**Exercise: comparing gap between filled and empty levels and maximum atomic spin moment across point defects in crystals that contain silicon**

The values in the table are not measured but calculated: gap between filled and empty levels and maximum atomic spin moment for 11 point defects in crystals that contain silicon, obtained with r2SCAN+rVV10 in VASP. The crystal structures used here had been relaxed beforehand with r2SCAN.

| crystal | crystal structure | defect | gap between filled and empty levels (eV) | max. spin moment of an atom (μB) |
|---|---|---|---|---|
| Si3Sn3N8 | C2 | Ga-doped, cell of 28 atoms | 0.000 | 0.1 |
| Zn2SiO4 | I-42d | In-doped, cell of 28 atoms | 0.000 | 0.1 |
| KAlSiO4 | P6_3 | Sb-doped, cell of 42 atoms | 1.116 | 0.2 |
| Si4SnC5 | P3m1 | Bi-doped, cell of 40 atoms | 0.325 | 0.3 |
| SiGe5N8 | Pm | C-doped, cell of 28 atoms | 1.325 | 0.4 |
| SiGeO4 | Cmmm | Ge vacancy, cell of 23 atoms | 0.000 | 0.6 |
| YTaSi2O8 | I-4 | Si vacancy (site 1 of 2), cell of 23 atoms | 0.904 | 0.7 |
| TiSiO4 | F-43m | Si vacancy, cell of 23 atoms | 0.000 | 0.8 |
| Si3SnO8 | C2 | Si vacancy (site 1 of 2), cell of 23 atoms | 1.201 | 0.8 |
| BaSi6N8O | Imm2 | V-doped, cell of 32 atoms | 0.996 | 1.0 |
| MgZnSiO4 | Cm | Si vacancy (site 2 of 2), cell of 27 atoms | 0.000 | 1.3 |

In this table, the gap between filled and empty levels and the maximum atomic spin moment show no clear relation.